This table gives maximum zone-centre phonon frequency without LO shift and mean nearest-neighbour distance for 12 crystals that contain iron. The values are not measured. They were calculated with MACE-MPA-0, using MACE 0.3.16.

| crystal | structure | max. phonon at Γ, no LO shift (cm⁻¹) | mean nearest-neighbour distance (Å) |
|---|---|---|---|
| Fe3Pd5 | Pmm2 | 233 | 2.6386 |
| FeCuSe2 | P3m1 | 237 | 2.3870 |
| MnFeNiCu | Pmmm | 271 | 2.5663 |
| NaFe2S4 | P2/m | 298 | 2.3519 |
| Ta5NbFe2S12 | P321 | 379 | 2.3709 |
| VFeN2 | P-4m2 | 405 | 1.8435 |
| FePdB | Cm | 496 | 2.1460 |
| ScFeAu2O4 | P-3m1 | 617 | 2.0804 |
| AlFeBi2O6 | Amm2 | 643 | 1.9093 |
| La2TiFeO6 | Amm2 | 718 | 1.9551 |
| Zr2FePbO6 | P4/mmm | 820 | 2.2458 |
| ZrFeBC | P4mm | 870 | 1.8716 |

Among these crystals, the mean nearest-neighbour distance ranges from 1.8435 Å for VFeN2 to 2.6386 Å for Fe3Pd5. When the crystals are compared by maximum zone-centre phonon frequency without LO shift, those with a higher maximum zone-centre phonon frequency without LO shift mostly have a smaller mean nearest-neighbour distance. Zr2FePbO6 and VFeN2 do not follow this tendency. Zr2FePbO6 has the higher maximum zone-centre phonon frequency without LO shift (820 cm⁻¹ against 405 cm⁻¹), but its mean nearest-neighbour distance is larger (2.2458 Å against 1.8435 Å).